**Density, formation energy and mean nearest-neighbour distance across crystals of the Cu3Au type**

The following table gives density, formation energy and mean nearest-neighbour distance for 10 crystals of the Cu3Au type. The values were obtained from revPBE calculations performed with SIESTA.

| crystal | density (g/cm³) | formation energy (eV/atom) | mean nearest-neighbour distance (Å) |
|---|---|---|---|
| PdIr3 | 19.183 | 0.20 | 2.75 |
| Pd3Ir | 13.960 | 0.16 | 2.78 |
| LaPb3 | 9.734 | -0.41 | 3.58 |
| CaTl3 | 8.752 | -0.22 | 3.53 |
| CaPb3 | 8.533 | -0.34 | 3.57 |
| CaBi3 | 8.449 | -0.39 | 3.59 |
| CaSn3 | 5.767 | -0.36 | 3.43 |
| Al3In | 4.194 | 0.18 | 3.01 |
| LuMg3 | 4.116 | -0.02 | 3.28 |
| Sr3Ca | 2.585 | 0.01 | 4.10 |

Formation energy and mean nearest-neighbour distance broadly run against each other in this set, with a higher formation energy usually matched by a smaller mean nearest-neighbour distance. The tendency does not hold for Sr3Ca compared with CaSn3. Although the formation energy of Sr3Ca is higher, 0.01 eV/atom as opposed to -0.36 eV/atom, its mean nearest-neighbour distance of 4.10 Å is larger than the 3.43 Å of CaSn3. In terms of mean nearest-neighbour distance, Sr3Ca (4.10 Å) and PdIr3 (2.75 Å) mark the two ends of the range.